Below are formation energy and density of states near the Fermi level of 12 crystals of space group Cmcm. All values were calculated with PBEsol in CP2K 2026.2.

| crystal | formation energy (eV/atom) | DOS within 0.2 eV of the Fermi level (states/eV per atom) |
|---|---|---|
| TiTa2 | 0.0762 | 1.69 |
| CoRu | 0.1372 | 1.25 |
| TiAl2 | -0.3417 | 0.72 |
| Ca2AuC | 0.1085 | 0.62 |
| LaMnSi2 | -0.6076 | 0.38 |
| BaGe | -0.6569 | 0.36 |
| LiSb2 | -0.1837 | 0.35 |
| NaHg | -0.3029 | 0.35 |
| ZrGe | -0.8617 | 0.33 |
| TiSi2 | -0.6749 | 0.26 |
| HfSi2 | -0.6744 | 0.24 |
| Zn2PdPt | -0.5721 | 0.19 |

The highest density of states near the Fermi level belongs to TiTa2 (1.69 states/eV per atom), the lowest to Zn2PdPt (0.19 states/eV per atom). Crystals with a higher density of states near the Fermi level mostly have a higher formation energy as well. An exception: ZrGe has a higher density of states near the Fermi level than Zn2PdPt (0.33 states/eV per atom against 0.19 states/eV per atom), while its formation energy is lower (-0.8617 eV/atom against -0.5721 eV/atom). The tendency also fails for LaMnSi2 and LiSb2. With 0.38 states/eV per atom against 0.35 states/eV per atom, LaMnSi2 has the higher density of states near the Fermi level, while its formation energy is lower: -0.6076 eV/atom against -0.1837 eV/atom. 3 crystals here contain titanium. Their density of states near the Fermi level averages 0.89 states/eV per atom, against 0.45 states/eV per atom for the others.